Calculations with LAK in VASP 6.6.1 gave the band gaps of 20 crystals that contain oxygen. The table shows the results. These calculations start from structures relaxed beforehand with LDA. Unlike the other columns, the mean atomic mass is not computed. It is fixed by the formula.

| crystal | structure | mean atomic mass (u) | band gap (eV) |
|---|---|---|---|
| SrCaHf2O6 | P4/mmm | 58.07 | 4.59 |
| ZrO2 | P2_1/c | 41.07 | 4.33 |
| Ta2O5 | Cm | 63.13 | 3.82 |
| ScAl2BiO6 | I-42m | 40.39 | 3.52 |
| ScTaO4 | P-4m2 | 48.32 | 3.32 |
| NaLaSn2O6 | Pmm2 | 49.53 | 3.02 |
| Hf3TiO8 | Pmmm | 59.28 | 2.88 |
| Ba4Hf2TiPbO12 | I4/mmm | 67.67 | 2.64 |
| SnO2 | Pbcn | 50.24 | 2.57 |
| TaNO | P2_1/c | 70.32 | 2.56 |
| Na2TaNbO6 | P4/mmm | 41.58 | 2.35 |
| GeSn3O8 | Immm | 46.40 | 2.23 |
| W3MoO12 | P4/mmm | 52.47 | 0.69 |
| NbRuO4 | Cmmm | 43.00 | 0.00 |
| AlFeBi2O6 | I4/m | 59.68 | 0.00 |
| NbO2 | rutile | 41.63 | 0.00 |
| WMoO4 | Cmmm | 57.30 | 0.00 |
| HfWO4 | Cmmm | 71.05 | 0.00 |
| Sr2HfRuO6 | P4/mcc | 55.08 | 0.00 |
| AlRuBi2O6 | I4/m | 64.20 | 0.00 |

The mean atomic mass of ZrO2 (41.07 u) is close to that of Na2TaNbO6 (41.58 u). The band gap is not. It is 4.33 eV for ZrO2 and 2.35 eV for Na2TaNbO6. In this set, the band gap does not follow the mean atomic mass in any clear way. Among these crystals, 3 contain ruthenium. Their mean band gap is 0.00 eV. For the rest it is 2.27 eV.